We calculated the change in volume per atom and distance to the site's neighbours of 9 point defects in crystals that contain tin. The calculations used GFN1-xTB and were run in tblite.

```
crystal    crystal structure                                              defect  change in volume (%)  mean distance to neighbours (Å)
Si3Sn                    R3m                                            14.3% As                  -3.2                             2.44
Si4Ge5Sn                Imm2                          As-doped, cell of 30 atoms                  -1.0                             2.49
Ge5Sn3                  P3m1                                               20% P                  -2.3                             2.50
Si3Ge12Sn                 Pm                           P-doped, cell of 32 atoms                  -0.8                             2.51
SiGe2Sn                 P3m1                          In-doped, cell of 32 atoms                  -0.8                             2.67
Si5Sn3                   R3m  8.33% Sb, +1.6% biaxial strain in the (0001) plane                   0.2                             2.68
Si3Ge6Sn                 R3m                          Bi-doped, cell of 30 atoms                   1.6                             2.72
Si4Ge3Sn5               P3m1                                              20% Sb                   0.2                             2.75
Ge4Sn                  I-4m2                                            6.25% Sb                   0.3                             2.81
```

The distance to the site's neighbours and the change in volume per atom tend to rise together. A larger distance to the site's neighbours usually comes with a larger change in volume per atom. Compare Ge5Sn3 with 20% P with As-doped Si4Ge5Sn. The distance to the site's neighbours is 2.50 Å for Ge5Sn3 with 20% P and 2.49 Å for As-doped Si4Ge5Sn. The change in volume per atom is -2.3 % for Ge5Sn3 with 20% P and -1.0 % for As-doped Si4Ge5Sn, so it is smaller for the crystal with the larger distance to the site's neighbours. The change in volume per atom is largest for Bi-doped Si3Ge6Sn (1.6 %) and smallest for Si3Sn with 14.3% As (-3.2 %).